## Calculated volumes per atom of crystals that contain oxygen

This page gives calculated volumes per atom for 11 crystals that contain oxygen. The calculations were done in VASP at the rev-vdW-DF2 level. Keep in mind that the mean atomic mass is worked out from the formula alone.

| crystal | structure | volume per atom (Å³) | mean atomic mass (u) |
|---|---|---|---|
| CuSnH12N2O6 | P-1 | 7.7 | 14.5 |
| Si6GeSnO16 | C2/m | 8.7 | 25.7 |
| TiAs2O6F2 | P-3m1 | 14.2 | 30.2 |
| Ga2CdSiO6 | P-6m2 | 11.8 | 37.6 |
| GeO | P4/nmm | 14.3 | 44.3 |
| HgWSeO6 | P-42_1m | 13.8 | 62.2 |
| HfSnO3 | R-3 | 17.2 | 69.0 |
| TaPb2AsO6 | Pmm2 | 14.6 | 76.6 |
| BaO | rock salt | 21.1 | 76.7 |
| WSO | P-6m2 | 14.6 | 77.3 |
| Sn6O | P-31m | 24.4 | 104.0 |

The volume per atom ranges from 7.7 Å³ for CuSnH12N2O6 up to 24.4 Å³ for Sn6O. There is a rough trend that the volume per atom is larger where the mean atomic mass is higher. WSO and HfSnO3 do not follow this. The mean atomic mass of WSO is higher (77.3 u versus 69.0 u), but its volume per atom of 14.6 Å³ is smaller than the 17.2 Å³ of HfSnO3.